The Debye temperature and Young's modulus of crystals that contain scandium from calculation

We calculated the Debye temperature and Young's modulus of 15 crystals that contain scandium with SevenNet-0 in SevenNet. The table collects the results. The mean atomic mass follows from the formula and is not a calculated result.

```
crystal             elastic Debye temperature (K)  mean atomic mass (u)  Young's modulus (GPa)
ScTaC2 (R-3m)                              545.12                  62.5                    314
Ba2ScTaO6 (P4/mmm)                         479.86                  59.7                    216
ScTiAl2O6 (R3)                             690.78                  24.3                    211
YScInN3 (Imm2)                             508.18                  48.5                    206
ScNbO4 (Cmmm)                              589.63                  33.6                    199
Sc5InO9 (Cm)                               511.78                  32.2                    146
Y2Sc2ZrHfO10 (Cm)                          442.30                  43.6                    138
ScHO2 (Pnma)                               625.82                  19.5                    135
Y3ScZrHfO10 (Cm)                           418.80                  46.3                    131
Sc3InO6 (Pm)                               454.78                  34.6                    123
LaScO3 (P2/m)                              362.81                  46.4                    100
ScTaCo2 (P4/mmm)                           248.86                  85.9                     89
ScFeBiSbO6 (R3)                            302.78                  52.8                     77
ScHfGa4 (Pmmm)                             179.88                  83.7                     43
ScSb (rock salt)                           177.71                  83.4                     36
```

Of all entries, ScTiAl2O6 has the highest Debye temperature and ScSb the lowest Debye temperature, with 690.78 K and 177.71 K. Crystals with a higher Debye temperature tend to have a higher Young's modulus.

One exception is ScHO2, whose Debye temperature (625.82 K) is higher than that of Ba2ScTaO6 (479.86 K) while its Young's modulus (135 GPa) is lower than that of Ba2ScTaO6 (216 GPa). For the 10 crystals that contain oxygen, the mean Debye temperature is 487.93 K, compared with 331.95 K for the rest.